# Survey of minimum direct gaps in crystals of three elements

For 21 crystals of three elements, the minimum direct gaps were calculated with r2SCAN in GPAW. The results follow. The crystal structures were relaxed beforehand with PBEsol. Unlike the other columns, the mean atomic mass requires no calculation, only the formula.

```json
[
  {"crystal": "Tl3I2Br (P4/mmm)", "mean atomic mass (u)": 158, "minimum direct gap (eV)": 2.2},
  {"crystal": "HgZnTe2 (R3m)", "mean atomic mass (u)": 130, "minimum direct gap (eV)": 0.5},
  {"crystal": "CdPb2Se3 (P-3m1)", "mean atomic mass (u)": 127, "minimum direct gap (eV)": 0.8},
  {"crystal": "GeSn3Te4 (R3m)", "mean atomic mass (u)": 117, "minimum direct gap (eV)": 0.2},
  {"crystal": "Cs2HgBr4 (P2_1)", "mean atomic mass (u)": 112, "minimum direct gap (eV)": 2.9},
  {"crystal": "Cd3Se2S (P3m1)", "mean atomic mass (u)": 88, "minimum direct gap (eV)": 1.1},
  {"crystal": "GaAlAs2 (Cm)", "mean atomic mass (u)": 62, "minimum direct gap (eV)": 1.4},
  {"crystal": "LaYO3 (P-6m2)", "mean atomic mass (u)": 55, "minimum direct gap (eV)": 2.6},
  {"crystal": "B2SbAs (P3m1)", "mean atomic mass (u)": 55, "minimum direct gap (eV)": 1.3},
  {"crystal": "ScIn2N3 (P3m1)", "mean atomic mass (u)": 53, "minimum direct gap (eV)": 1.1},
  {"crystal": "ZnIn2O4 (spinel)", "mean atomic mass (u)": 51, "minimum direct gap (eV)": 1.9},
  {"crystal": "Na4HgP2 (R-3m)", "mean atomic mass (u)": 51, "minimum direct gap (eV)": 1.5},
  {"crystal": "YInO3 (P3m1)", "mean atomic mass (u)": 50, "minimum direct gap (eV)": 2.6},
  {"crystal": "K4HBr3 (P4/mmm)", "mean atomic mass (u)": 50, "minimum direct gap (eV)": 4.2},
  {"crystal": "SiSnC2 (P6_3mc)", "mean atomic mass (u)": 43, "minimum direct gap (eV)": 2.7},
  {"crystal": "Al2GaP3 (P3m1)", "mean atomic mass (u)": 36, "minimum direct gap (eV)": 2.6},
  {"crystal": "AlGa3O6 (R3)", "mean atomic mass (u)": 33, "minimum direct gap (eV)": 4.3},
  {"crystal": "Al3InO6 (R3)", "mean atomic mass (u)": 29, "minimum direct gap (eV)": 4.6},
  {"crystal": "Al5InN6 (P3m1)", "mean atomic mass (u)": 28, "minimum direct gap (eV)": 1.9},
  {"crystal": "Li2TiO3 (Immm)", "mean atomic mass (u)": 18, "minimum direct gap (eV)": 2.8},
  {"crystal": "Li8ZrO6 (R-3)", "mean atomic mass (u)": 16, "minimum direct gap (eV)": 5.8}
]
```

The mean atomic mass and the minimum direct gap broadly move in opposite directions across the table. Cs2HgBr4 and Al5InN6 depart from this. Cs2HgBr4 has the higher mean atomic mass (112 u against 28 u), yet its minimum direct gap is larger (2.9 eV against 1.9 eV). Crystals that contain oxygen, 7 in number, show a mean minimum direct gap of 3.5 eV, while the others show 1.7 eV.